## Point defects in crystals that contain lead, calculated outward shift of the neighbours, defect formation energy and maximum gap near the Fermi level

For 16 point defects in crystals that contain lead, the outward shift of the neighbours, defect formation energy and maximum gap near the Fermi level were computed at the PBEsol level in Quantum ESPRESSO 7.5 and are listed here.

```
crystal,crystal structure,defect,mean outward shift of neighbours (Å),defect formation energy (eV),max. gap near the Fermi level (eV)
PbCl2,fluorite,"Cl vacancy, cell of 23 atoms",0.04,3.3,2.82
WMoPb2O8,I-4,"Pb vacancy (site 1 of 2), cell of 23 atoms",0.21,5.2,2.37
SnPbO3,cubic perovskite,"Sn vacancy, cell of 39 atoms",0.03,9.8,2.37
CaTi2PbO6,P4mm,"Pb-on-Ti antisite (site 1 of 2), cell of 40 atoms",0.13,8.4,1.96
ZrTiPb2O6,P4mm,"Pb vacancy (site 2 of 2), cell of 29 atoms",0.09,4.9,1.64
BaTi2PbO6,Amm2,"O vacancy (site 2 of 4), cell of 29 atoms",0.14,5.0,1.62
PbGeO3,cubic perovskite,"Ge vacancy, cell of 39 atoms",0.14,5.8,1.58
Cs2PbO3,Cmcm,"O vacancy (3-fold site), cell of 35 atoms",-0.22,1.2,1.45
Sr2PbO4,Pbam,"Pb-on-Sr antisite, cell of 28 atoms",0.03,3.9,1.10
HfTiPb2O6,P4mm,"O vacancy (next to 2 Hf), cell of 29 atoms",0.17,5.2,1.08
Pb3SeS2,I4/mmm,"Pb vacancy (next to 2 S and 4 Se), cell of 29 atoms",0.07,2.2,0.48
MgPbTeSe,R3m,"Te vacancy, cell of 27 atoms",-0.09,1.8,0.44
Pb5Se2S3,R-3m,"Pb vacancy (site 2 of 3), cell of 29 atoms",0.09,2.2,0.43
SnPb4TeSe4,R3m,"Pb vacancy (site 2 of 4), cell of 29 atoms",0.09,1.8,0.42
Pb3TeSe2,P2/m,"Pb vacancy (site 4 of 4), cell of 23 atoms",0.04,2.1,0.28
SnPbTeS,R3m,"Sn-on-Pb antisite, cell of 28 atoms",-0.05,0.2,0.26
```

The Cl vacancy in PbCl2 came out with the largest maximum gap near the Fermi level, 2.82 eV, while the Sn-on-Pb antisite in SnPbTeS had the smallest maximum gap near the Fermi level, 0.26 eV. As a tendency, a higher defect formation energy went with a larger maximum gap near the Fermi level in this table.

The trend did not hold for the Ge vacancy in PbGeO3 and the Cl vacancy in PbCl2: the Ge vacancy in PbGeO3 had the higher defect formation energy (5.8 eV, against 3.3 eV for the Cl vacancy in PbCl2), but its maximum gap near the Fermi level, 1.58 eV, was smaller than that of the Cl vacancy in PbCl2, 2.82 eV. The 5 crystals that contain selenium had a mean maximum gap near the Fermi level of 0.41 eV, the others one of 1.66 eV. All defects were treated as neutral. Their energies refer to atoms exchanged with the pure elements.